### Computed volume per atom and maximum atomic spin moment for a set of crystals of space group P4_2/mnm

Listed: volume per atom and maximum atomic spin moment of 14 crystals of space group P4_2/mnm. All values were calculated with PBE+U in VASP 6.6.1.

| crystal | volume per atom (Å³) | max. spin moment of an atom (μB) |
|---|---|---|
| TiCr2O6 | 10.24 | 2.39 |
| Co2TeO6 | 10.69 | 3.05 |
| Mn2SbO6 | 10.96 | 3.64 |
| CoSb2O6 | 11.69 | 2.73 |
| Zn2FeF6 | 12.40 | 3.79 |
| Li2CdFeO3 | 12.50 | 3.74 |
| K2Mn6O7 | 14.85 | 4.56 |
| Rb2Mn6O7 | 15.34 | 4.57 |
| EuFe4Ge2 | 15.79 | 6.74 |
| Cs2Mn6O7 | 15.87 | 4.57 |
| MnHg2F6 | 16.23 | 4.66 |
| Cs2K4Co2O5 | 21.73 | 2.51 |
| EuLuInAu2 | 24.64 | 6.74 |
| SrEu2Cl6 | 34.17 | 6.74 |

- For EuFe4Ge2 and Cs2Mn6O7, the volumes per atom nearly coincide at 15.79 Å³ and 15.87 Å³, whereas the maximum atomic spin moment is 6.74 μB for EuFe4Ge2 and 4.57 μB for Cs2Mn6O7.
- A tendency is seen for the maximum atomic spin moment to be larger in crystals whose volume per atom is larger.
- Cs2K4Co2O5 and Zn2FeF6 run against this. Cs2K4Co2O5 has the larger volume per atom (21.73 Å³ against 12.40 Å³), but its maximum atomic spin moment, 2.51 μB, is smaller than the 3.79 μB of Zn2FeF6.